# Computed maximum atomic spin moment, band gap and volume per atom for crystals that contain sulfur

The maximum atomic spin moment, band gap and volume per atom of 9 crystals that contain sulfur were computed at the rVV10 level with VASP 6.6.1. The table below gives the results.

```
crystal           max. spin moment of an atom (μB)  band gap (eV)  volume per atom (Å³)
ZrVS4 (P-3m1)                                1.147           0.00                20.504
VRe3Se2S6 (P3m1)                             0.670           0.00                18.977
VMoTe3S (P3m1)                               0.901           0.00                24.366
VS2 (P6_3mc)                                 0.541           0.00                17.807
Nb3VSe2S6 (P3m1)                             0.899           0.00                20.345
CrCo2S4 (P-42m)                              0.757           0.00                18.980
Ti3ReTeS7 (P3m1)                             0.162           0.00                19.983
HfVSe2S2 (P-3m1)                             1.249           0.00                21.685
CrCoCuS4 (P222)                              1.469           0.00                20.095
```

Of all entries, VMoTe3S gave the largest volume per atom (24.366 Å³) and VS2 the smallest (17.807 Å³). The maximum atomic spin moment mostly rose with the volume per atom across the table. Against this, VMoTe3S had a larger volume per atom than CrCoCuS4 (24.366 Å³ and 20.095 Å³), while its maximum atomic spin moment was smaller (0.901 μB and 1.469 μB). The volume per atom hardly differed between Nb3VSe2S6 (20.345 Å³) and CrCoCuS4 (20.095 Å³), while the maximum atomic spin moment did: 0.899 μB against 1.469 μB.